**Data for point defects in crystals that contain arsenic: calculated outward shift of the neighbours and gap between filled and empty levels**

The following data cover 8 point defects in crystals that contain arsenic. For each, the table gives the outward shift of the neighbours and gap between filled and empty levels, calculated with PBEsol in VASP 6.6.1.

```
crystal      crystal structure                                             defect  mean outward shift of neighbours (Å)  gap between filled and empty levels (eV)
AlGaIn2As4                P3m1                In-on-Ga antisite, cell of 32 atoms                                 0.118                                      0.03
Ga2In2AsP3                 R3m  As-on-P antisite (next to 4 Ga), cell of 32 atoms                                 0.055                                      0.21
Al2AsPO8                   I-4                       Al vacancy, cell of 23 atoms                                −0.040                                      0.33
Al2Ga2AsP3                Amm2                 P-on-As antisite, cell of 32 atoms                                −0.062                                      1.30
Al2Ga2SbAs3                R3m        As vacancy (next to 4 Al), cell of 31 atoms                                −0.290                                      0.00
In2AsP                   P-4m2                       As vacancy, cell of 31 atoms                                −0.346                                      0.00
Ga8As7N                     R3   N-on-As antisite (site 2 of 3), cell of 32 atoms                                −0.385                                      0.00
Al3Sb2As                  P3m1         Sb vacancy (site 4 of 4), cell of 35 atoms                                −0.542                                      0.00
```

- Of the crystals listed, 4 contain phosphorus. Their mean gap between filled and empty levels is 0.46 eV, while that of the others is 0.01 eV.
- The outward shift of the neighbours and the gap between filled and empty levels tend to go together here. Where the outward shift of the neighbours is larger, the gap between filled and empty levels is mostly larger as well.
- The In-on-Ga antisite in AlGaIn2As4 and the P-on-As antisite in Al2Ga2AsP3 show an exception. The outward shift of the neighbours is larger for the In-on-Ga antisite in AlGaIn2As4 (0.118 Å, against −0.062 Å for the P-on-As antisite in Al2Ga2AsP3), yet the gap between filled and empty levels of the In-on-Ga antisite in AlGaIn2As4 is smaller: 0.03 eV against 1.30 eV.